The table below gives the maximum gap near the Fermi level and maximum atomic spin moment of 7 point defects in crystals that contain nickel, calculated with PBEsol in VASP.

```
crystal   crystal structure                                                            defect  max. gap near the Fermi level (eV)  max. spin moment of an atom (μB)
Sr2NiWO6               I4/m                                        Mo-doped, cell of 40 atoms                               0.625                             1.562
K2NiO2               I4/mmm  P-doped, −1% biaxial strain in the (001) plane, cell of 25 atoms                               0.218                             1.204
CsNiCl3            P6_3/mmc                                                          16.7% Cu                               0.893                             1.426
NiCO3                  R-3c                                        Au-doped, cell of 40 atoms                               0.564                             1.520
NiO                    R-3m                                        Li-doped, cell of 28 atoms                               0.527                             1.256
MnNiF4                 Cmmm                                        Ga-doped, cell of 24 atoms                               0.827                             4.523
Cs2NiO2              I4/mmm                                      Cs vacancy, cell of 24 atoms                               0.939                             1.068
```

The maximum gap near the Fermi level does not follow the maximum atomic spin moment in any clear way across this set. At 4.523 μB, the maximum atomic spin moment of Ga-doped MnNiF4 is the largest in the set. At the other end is the Cs vacancy in Cs2NiO2, with 1.068 μB.